Computed Debye temperature and maximum zone-centre phonon frequency without LO shift of selected crystals that contain lithium

Calculated values of Debye temperature and maximum zone-centre phonon frequency without LO shift for 11 crystals that contain lithium follow. Method: PBE. Program: GPAW.

\begin{tabular}{lrr}
\hline
crystal & elastic Debye temperature (K) & max. phonon at Γ, no LO shift (cm⁻¹) \\
\hline
Li4Br3Cl (Pm-3m) & 283 & 205.9 \\
LiInTe2 (I-42d) & 157 & 309.9 \\
Li2LaAl (Heusler) & 319 & 323.4 \\
LiMgBi (half-Heusler) & 187 & 355.9 \\
LiGaS2 (I-42d) & 336 & 367.4 \\
LiPSe2 (C2/m) & 217 & 385.1 \\
LiMgAl (half-Heusler) & 228 & 392.5 \\
LiScSn (half-Heusler) & 321 & 439.7 \\
K2LiSb (Cmcm) & 187 & 439.7 \\
LiZnN (half-Heusler) & 640 & 463.2 \\
CsLi3S2 (P-3m1) & 137 & 658.0 \\
\hline
\end{tabular}

Of all entries, CsLi3S2 shows the highest maximum zone-centre phonon frequency without LO shift (658.0 cm⁻¹) and Li4Br3Cl the lowest maximum zone-centre phonon frequency without LO shift (205.9 cm⁻¹). Across these crystals, the Debye temperature does not follow the maximum zone-centre phonon frequency without LO shift in any clear way.